Single layers that contain sulfur: work function and maximum atomic spin moment

For this exercise we computed the work function and maximum atomic spin moment of 14 single layers that contain sulfur with PBE, using GPAW 26.7.0, and collected the results in the following table. The crystal structures used here had been relaxed beforehand with PBEsol.

\begin{tabular}{lrr}
\hline
crystal & work function (eV) & max. spin moment of an atom (μB) \\
\hline
Mn2P2Se5S & 4.659 & 3.917 \\
FeRuCS & 5.027 & 0.655 \\
VPtSe2S2 & 5.319 & 1.160 \\
VSnSe3S & 5.382 & 0.732 \\
VSnSe2S2 & 5.547 & 0.757 \\
TiVS4 & 5.563 & 0.347 \\
VSnSeS3 & 5.622 & 0.761 \\
Nb2CrS6 & 5.734 & 2.566 \\
Hf2TiMoS8 & 5.743 & 0.222 \\
ZrVS4 & 5.770 & 0.960 \\
HfVS4 & 5.802 & 1.010 \\
Zr3VS8 & 5.861 & 0.946 \\
Hf3VS8 & 5.873 & 0.990 \\
TiTaS4 & 5.979 & 0.203 \\
\hline
\end{tabular}

The maximum atomic spin moment and the work function do not appear to be related in any clear way for these crystals. Of all the crystals here, TiTaS4 has the largest work function (5.979 eV), while Mn2P2Se5S has the smallest (4.659 eV). If we split the table into the 5 crystals that contain selenium and the remaining ones, the mean work function is 5.306 eV for the first group and 5.706 eV for the second.